## Defect formation energy, outward shift of the neighbours and maximum shift of a host atom computed for point defects in crystals that contain magnesium

What follows are calculated defect formation energy, outward shift of the neighbours and maximum shift of a host atom for 14 point defects in crystals that contain magnesium. I did the calculations in MACE 0.3.16 at the MACE-MPA-0 level.

```
crystal,crystal structure,defect,defect formation energy (eV),mean outward shift of neighbours (Å),max. shift of a host atom (Å)
MgZn4O5,R3m,"Zn vacancy (site 4 of 4), cell of 29 atoms",4.7,0.2,0.229
Mg4ZnCdO6,P2/m,"Mg vacancy (site 2 of 2), cell of 23 atoms",6.4,0.2,0.237
MgTaNbO6,P-42_1m,"Mg-on-Ta antisite, cell of 36 atoms",7.5,0.1,0.159
MgAlInO4,Imma,"In vacancy, cell of 27 atoms",7.6,0.1,0.091
MgO,Pm-3n,"O vacancy, cell of 23 atoms",0.9,0.0,0.047
MgZn3O4,Amm2,"Zn-on-Mg antisite, cell of 32 atoms",2.4,0.0,0.021
Li11Mg,P-6m2,"Mg-on-Li antisite (site 1 of 6), cell of 48 atoms",-0.1,0.0,0.015
Mg2GaNi3,R-3m,"Ga vacancy, cell of 23 atoms",2.3,0.0,0.074
Mg3ZnO4,R-3m,"Mg-on-Zn antisite, cell of 32 atoms",-2.8,0.0,0.028
MgAl2,P-3m1,"Mg vacancy, cell of 26 atoms",0.7,0.0,0.065
Mg2ZnO3,Immm,"O vacancy (site 2 of 2), +1.5% biaxial strain in the (001) plane, cell of 29 atoms",5.9,0.0,0.429
MgSiN2,I-42d,"N vacancy, cell of 31 atoms",4.5,-0.1,0.062
Mg2Al3GaO8,Cm,"O vacancy (site 8 of 8), cell of 27 atoms",5.8,-0.2,0.760
MgSO4,Cmcm,"S vacancy, cell of 35 atoms",9.1,-0.4,1.232
```

The spread in maximum shift of a host atom is set by the S vacancy in MgSO4, at 1.232 Å, and the Mg-on-Li antisite in Li11Mg, at 0.015 Å. Where the defect formation energy is higher, the maximum shift of a host atom is mostly larger as well. I'd point out the In vacancy in MgAlInO4 and the O vacancy in Mg2Al3GaO8 as a counterexample. The In vacancy in MgAlInO4 has a defect formation energy of 7.6 eV and the O vacancy in Mg2Al3GaO8 one of 5.8 eV, while their maximum shifts of a host atom are 0.091 Å and 0.760 Å, so the maximum shift of a host atom of the In vacancy in MgAlInO4 is smaller. All defects here are neutral. I computed their energies with atoms exchanged with the pure elements.